Calculated Grüneisen parameter, entropy at 298 K and Poisson's ratio for crystals with the half-Heusler structure that contain germanium

The following table collects the Grüneisen parameter, entropy at 298 K and Poisson's ratio for 7 crystals with the half-Heusler structure that contain germanium. Every entry comes from a calculation with PET-OMAD-S in UPET.

| crystal | Grüneisen parameter at 300 K | entropy at 298 K (J/(K·mol of atoms)) | Poisson's ratio |
|---|---|---|---|
| ZrPtGe | 1.5 | 33.9 | 0.326 |
| TiPtGe | 1.6 | 31.0 | 0.333 |
| HfPtGe | 1.5 | 36.1 | 0.334 |
| LiInGe | 1.5 | 33.9 | 0.223 |
| HfNiGe | 1.4 | 31.6 | 0.286 |
| LiAlGe | 1.1 | 25.1 | 0.201 |
| LiGaGe | 1.4 | 30.0 | 0.221 |

Of all the crystals listed, HfPtGe has the highest Poisson's ratio, 0.334, while LiAlGe has the lowest, 0.201. Comparing the columns, crystals with a higher Poisson's ratio mostly have a larger Grüneisen parameter as well. A departure from this is found for HfPtGe and TiPtGe. Although the Poisson's ratio of HfPtGe is higher (0.334 versus 0.333), its Grüneisen parameter is smaller (1.5 versus 1.6). A simple case is LiAlGe 0.201, LiGaGe 0.221, LiInGe 0.223. Moving down the group, the Poisson's ratio increases at every step. Splitting the table helps here. The 3 crystals that contain lithium average 0.215 in Poisson's ratio, while the rest average 0.320.